### Calculated minimum direct gap and volume per atom across crystals of space group Pnma

Using optB88-vdW in SIESTA, we calculated the minimum direct gap and volume per atom of 9 crystals of space group Pnma, and the results are listed below. The column for mean atomic mass is taken from the formula of each crystal, not from the calculations.

```
crystal  minimum direct gap (eV)  mean atomic mass (u)  volume per atom (Å³)
PbICl                      2.775                 123.2                  30.4
SnICl                      2.387                  93.7                  30.2
PbF2                       4.528                  81.7                  16.2
GeICl                      2.446                  78.3                  29.3
BaF2                       7.064                  58.4                  18.0
CdF2                       2.868                  50.1                  12.4
BaH2                       3.552                  46.4                  18.5
YAlO3                      5.654                  32.8                  10.5
CaF2                       7.704                  26.0                  12.5
```

At the top end of the volume per atom range sits PbICl with 30.4 Å³, and at the bottom end sits YAlO3 with 10.5 Å³. In most cases, the crystals with a higher mean atomic mass also show a larger volume per atom. Counterexample: PbF2, mean atomic mass 81.7 u, volume per atom 16.2 Å³, against BaH2, mean atomic mass 46.4 u, volume per atom 18.5 Å³. The mean atomic mass is higher for PbF2, the volume per atom smaller.